Surface energy and minimum direct gap of films with (101) faces

For 17 films with (101) faces, the table gives the surface energy and minimum direct gap as calculated with PBEsol in VASP.

\begin{tabular}{lrrrr}
\hline
crystal & crystal structure & film & surface energy (J/m²) & minimum direct gap (eV) \\
\hline
SnF2(101) & P4\_12\_12 & 8.6 Å & 0.14 & 3.6 \\
Na4SeS(101) & P4/mmm & 3.8 Å & 0.26 & 2.2 \\
InTlTe2(101) & I4/mcm & 8.1 Å & 0.41 & 1.1 \\
In2CdSe4(101) & I-42m & 10.4 Å & 0.48 & 1.0 \\
ZnIn2Se4(101) & I-42m & 15.3 Å & 0.50 & 0.9 \\
ScVO4(101) & I4\_1/a & 4.4 Å & 0.52 & 3.4 \\
Ca4SiGe(101) & P4/mmm & 8.2 Å & 0.54 & 0.8 \\
Ba3Lu2O6(101) & I4/mmm & 4.2 Å & 0.68 & 2.7 \\
LaSbTe(101) & P4/nmm & 7.9 Å & 0.70 & 0.3 \\
BaZn2P2(101) & I4/mmm & 3.8 Å & 0.70 & 0.7 \\
LaZnPO(101) & P4/nmm & 3.6 Å & 0.77 & 1.8 \\
LiMgN(101) & P4\_2/mmc & 11.5 Å & 0.78 & 1.3 \\
PtS(101) & P4\_2/mmc & 15.1 Å & 0.92 & 0.5 \\
LaNbO4(101) & I4\_1/a & 9.7 Å & 0.95 & 4.1 \\
HfO2(101) & P4\_2/nmc & 8.8 Å & 1.27 & 4.4 \\
ScAlN2(101) & I4\_1/amd & 7.7 Å & 1.84 & 1.6 \\
SiO2(101) & rutile & 9.0 Å & 2.19 & 3.8 \\
\hline
\end{tabular}

The largest minimum direct gap belongs to HfO2(101) at 4.4 eV, the smallest minimum direct gap to LaSbTe(101) at 0.3 eV. Across these crystals, surface energy and minimum direct gap do not follow each other in any clear way. The 6 crystals that contain oxygen have a mean minimum direct gap of 3.4 eV, the others one of 1.3 eV.